This table holds band gaps of 12 crystals of space group Cmcm that contain oxygen. None of it is measured. I calculated everything with LDA in SIESTA 5.4.2. The geometries come from an earlier PBEsol relaxation. I took the mean atomic mass from the formula, not from the calculations.

| crystal | mean atomic mass (u) | band gap (eV) |
|---|---|---|
| LiVFeO4 | 25.4 | 0.00 |
| Li4TiO4 | 15.5 | 4.64 |
| MgAl2O4 | 20.3 | 5.08 |
| MgHf2O5 | 57.7 | 4.80 |
| SrRuO3 | 47.3 | 0.00 |
| Li2CrO4 | 18.6 | 2.44 |
| Na2CrO4 | 23.1 | 2.77 |
| SrYCoO4 | 42.8 | 0.00 |
| SrNiO2 | 44.6 | 0.00 |
| LiTaO3 | 47.2 | 3.51 |
| LiVMnO4 | 25.3 | 0.28 |
| CrAg2O4 | 47.4 | 0.98 |

I find no clear relation between the mean atomic mass and the band gap in this table. For LiTaO3 and CrAg2O4 the mean atomic mass is almost equal (47.2 u, 47.4 u). Their band gaps differ clearly, 3.51 eV and 0.98 eV. The 3 crystals that contain strontium have a mean band gap of 0.00 eV. The others average 2.72 eV.